Using the unnamed code with r2SCAN, the maximum gap near the Fermi level and distance to the site's neighbours were computed for 8 point defects in crystals that contain molybdenum. The table below summarises the results.

```
crystal	crystal structure	defect	max. gap near the Fermi level (eV)	mean distance to neighbours (Å)
MoSiSn	P3_212	Al-doped, cell of 27 atoms	0.25	2.6993
WMoO6	P4/mmm	V-doped, cell of 32 atoms	0.35	1.8702
Mg2Mo3O8	P6_3mc	Bi-doped, cell of 26 atoms	0.50	2.2588
WMoTe4	–	Sb-doped, sheet, cell of 36 atoms	1.08	2.7708
NiMoO4	P2/c	F-doped, cell of 24 atoms	1.09	2.0759
Nb2W2MoS10	–	As-doped, sheet, cell of 30 atoms	1.24	2.5805
MoPbO4	I4_1/a	W-doped, cell of 24 atoms	3.03	1.7867
BaMoO4	I4_1/a	12.5% Sr	4.45	2.6702
```

Of the crystals in the table, BaMoO4 with 12.5% Sr had the largest maximum gap near the Fermi level, at 4.45 eV, and Al-doped MoSiSn the smallest, at 0.25 eV. No clear relation between the distance to the site's neighbours and the maximum gap near the Fermi level was apparent in this table. Although their distance to the site's neighbours was almost identical, 2.6993 Å for Al-doped MoSiSn and 2.6702 Å for BaMoO4 with 12.5% Sr, the two differed clearly in maximum gap near the Fermi level, with 0.25 eV against 4.45 eV.